For 9 oxygen vacancies in crystals that contain oxygen, the defect formation energy, maximum shift of a host atom and outward shift of the neighbours were computed at the PBEsol level with the unnamed plane-wave code. The values are given in the table.

| crystal | crystal structure | defect | defect formation energy (eV) | max. shift of a host atom (Å) | mean outward shift of neighbours (Å) |
|---|---|---|---|---|---|
| Ba2HfTiO6 | Pmm2 | O vacancy (site 2 of 5), cell of 39 atoms | 6.0 | 0.14 | 0.130 |
| ScFeBi2O6 | R3 | O vacancy (site 1 of 2), cell of 29 atoms | 4.0 | 0.15 | 0.042 |
| MgV2O6 | Amm2 | O vacancy (3-fold site), cell of 35 atoms | 3.8 | 1.29 | 0.410 |
| Mg3ZnO4 | Pm-3m | O vacancy (next to 4 Mg and 2 Zn), cell of 31 atoms | 5.6 | 0.22 | -0.032 |
| Na2SeO4 | Fddd | O vacancy, cell of 27 atoms | 1.4 | 0.28 | -0.206 |
| ZrO2 | P4_2/mnm | O vacancy, cell of 23 atoms | 6.8 | 0.05 | 0.009 |
| Ga2O3 | R-3c | O vacancy, cell of 39 atoms | 4.8 | 0.29 | -0.086 |
| MgO | rock salt | O vacancy, cell of 53 atoms | 1.2 | 0.01 | 0.012 |
| MgZnO2 | Cm | O vacancy (site 5 of 8), cell of 31 atoms | 4.8 | 0.22 | -0.072 |

No clear relation between the maximum shift of a host atom and the outward shift of the neighbours was found in this table. The extremes of the outward shift of the neighbours were 0.410 Å for the O vacancy in MgV2O6 and -0.206 Å for the O vacancy in Na2SeO4. All defects were neutral. Defect energies were calculated with the pure elements as the source and sink of exchanged atoms.